### Computed Fermi velocity and density of states near the Fermi level for crystals that contain platinum

Calculated Fermi velocity and density of states near the Fermi level (method LDA, code Elk) are tabulated for 13 crystals that contain platinum. The structures used here come from an earlier relaxation with PBEsol. The column for mean atomic mass is derived from the formula alone.

| crystal | structure | mean atomic mass (u) | mean Fermi velocity (×10⁵ m/s) | DOS within 0.2 eV of the Fermi level (states/eV per atom) |
|---|---|---|---|---|
| AlPt3 | Cu3Au type | 153 | 3.87 | 0.656 |
| ZnCdPt2 | P4/mmm | 142 | 10.60 | 0.227 |
| Ag2Pt | CdI2 type | 137 | 9.02 | 0.349 |
| HfPtSi2 | Pmmm | 107 | 5.65 | 0.506 |
| LiLu2Pt | Heusler | 138 | 3.12 | 0.702 |
| PtPb | NiAs type | 201 | 7.80 | 0.495 |
| ZnPt3 | Cu3Au type | 163 | 4.49 | 0.849 |
| ZnTlPt2 | P4/mmm | 165 | 5.26 | 0.455 |
| Al2PtRh | P4/mmm | 88 | 6.25 | 0.397 |
| LiPt | CsCl type | 101 | 9.96 | 0.353 |
| AuPt3 | Cmmm | 196 | 3.96 | 1.163 |
| PtRh | R-3m | 149 | 4.37 | 1.677 |
| Pt3Rh | Cmmm | 172 | 3.44 | 1.811 |

Where the density of states near the Fermi level is higher, the Fermi velocity is usually lower. PtRh has a higher density of states near the Fermi level than LiLu2Pt, 1.677 states/eV per atom against 0.702 states/eV per atom, but a higher Fermi velocity, 4.37 ×10⁵ m/s against 3.12 ×10⁵ m/s. This runs against the trend. ZnCdPt2 has the highest Fermi velocity in the table (10.60 ×10⁵ m/s), and LiLu2Pt has the lowest Fermi velocity (3.12 ×10⁵ m/s).